For 10 films with (11-20) faces that contain arsenic I computed the mean nearest-neighbour distance and surface energy with MACE-MPA-0 in MACE 0.3.16. The table gives the results.

| crystal | crystal structure | film | mean nearest-neighbour distance (Å) | surface energy (J/m²) |
|---|---|---|---|---|
| B5Sb2AsP2(11-20) | R3m | 3.4 Å | 1.916 | 0.609 |
| Al3AsP2(11-20) | P3m1 | 5.9 Å | 2.341 | 0.757 |
| Al5As2P3(11-20) | R3m | 7.9 Å | 2.355 | 0.728 |
| AlGa2SbAs2(11-20) | P3m1 | 6.2 Å | 2.487 | 0.505 |
| Ga2InAs3(11-20) | P3m1 | 6.3 Å | 2.489 | 0.500 |
| Al2SbAs(11-20) | R3m | 6.3 Å | 2.493 | 0.515 |
| AlGaSbAs(11-20) | R3m | 6.2 Å | 2.499 | 0.492 |
| Ga2In3As5(11-20) | R3m | 6.3 Å | 2.536 | 0.476 |
| Ga5Sb3As2(11-20) | R3m | 8.4 Å | 2.564 | 0.421 |
| In5Sb2AsP2(11-20) | R3m | 4.4 Å | 2.614 | 0.351 |

The surface energy ranges from 0.351 J/m² for In5Sb2AsP2(11-20) to 0.757 J/m² for Al3AsP2(11-20). Crystals with a larger mean nearest-neighbour distance mostly have a lower surface energy. Al3AsP2(11-20) and B5Sb2AsP2(11-20) go against this. Al3AsP2(11-20) has the larger mean nearest-neighbour distance of the two (2.341 Å against 1.916 Å), but its surface energy of 0.757 J/m² is higher than the 0.609 J/m² of B5Sb2AsP2(11-20). The mean surface energy is 0.482 J/m² for the 6 crystals that contain antimony and 0.615 J/m² for the remaining ones.